**Density, band gap and volume per atom of crystals that contain aluminium**

We calculated the density, band gap and volume per atom of 7 crystals that contain aluminium with LDA. The runs were done in CP2K. The table shows the results.

```
crystal	density (g/cm³)	band gap (eV)	volume per atom (Å³)
AlGa (Cmmm)	4.8	0.00	16.7
AlGa2SbAs2 (P3m1)	5.0	0.00	24.1
AlInAs2 (I-42d)	4.9	0.80	24.7
Al2Ga3Sb5 (R3m)	5.2	0.37	28.0
Al3B5N8 (P3m1)	2.7	0.00	9.5
Al8CoNi3 (C2/m)	4.4	0.00	14.3
AlAs (Pa-3)	4.1	0.41	20.5
```

The volume per atom and the density tend to rise together. A larger volume per atom mostly goes with a higher density. The tendency does not hold for AlInAs2 and AlGa2SbAs2. The volume per atom of AlInAs2 is larger (24.7 Å³, against 24.1 Å³ for AlGa2SbAs2). Its density is lower (4.9 g/cm³, against 5.0 g/cm³). Divide the mean atomic mass by the volume per atom to get the density. For u and Å³, the factor 1.6605 converts the result to g/cm³.